Calculated substitution energy, maximum atomic spin moment and gap between filled and empty levels for a set of point defects in crystals that contain silicon

The following table summarizes calculated substitution energy, maximum atomic spin moment and gap between filled and empty levels for 11 point defects in crystals that contain silicon. The calculations employed PBE as implemented in CP2K.

| crystal | crystal structure | defect | substitution energy (eV) | max. spin moment of an atom (μB) | gap between filled and empty levels (eV) |
|---|---|---|---|---|---|
| Si2GeN4 | I-42d | Al-doped, cell of 28 atoms | -1.74 | 0.09 | 0.000 |
| Si | I-43m | Ga-doped, cell of 46 atoms | 1.19 | 0.11 | 0.000 |
| HfSiO4 | F-43m | Ga-doped, cell of 24 atoms | 5.65 | 0.12 | 0.000 |
| HfSiC2 | R3m | Nb-doped, +2.25% biaxial strain in the (0001) plane, cell of 28 atoms | 1.01 | 0.20 | 0.000 |
| SiO2 | R32 | Bi-doped, cell of 27 atoms | 7.12 | 0.22 | 0.523 |
| HfSi5N8 | Pm | Bi-doped, cell of 42 atoms | 7.65 | 0.27 | 0.354 |
| ZrSiC2 | P3m1 | La-doped, cell of 32 atoms | 2.87 | 0.62 | 0.145 |
| Si3Ge3N8 | R3 | O-doped, cell of 28 atoms | -0.47 | 0.66 | 0.029 |
| HfSi2SnO8 | Cmm2 | N-doped, cell of 24 atoms | 4.20 | 0.90 | 1.263 |
| TiSiO4 | Cmmm | V-doped, cell of 24 atoms | 1.88 | 0.92 | 0.493 |
| Li2Si2O5 | Ccc2 | V-doped, cell of 36 atoms | 1.60 | 1.03 | 0.725 |

Crystals with a larger gap between filled and empty levels tend to have a larger maximum atomic spin moment. This tendency is not without exceptions. Although Bi-doped SiO2 has the larger gap between filled and empty levels (0.523 eV against 0.029 eV for O-doped Si3Ge3N8), its maximum atomic spin moment of 0.22 μB is smaller than that of O-doped Si3Ge3N8, 0.66 μB. The largest maximum atomic spin moment in the table, 1.03 μB, belongs to V-doped Li2Si2O5, and the smallest, 0.09 μB, to Al-doped Si2GeN4. All defects are neutral, and their energies refer to the exchange of atoms with the pure elements.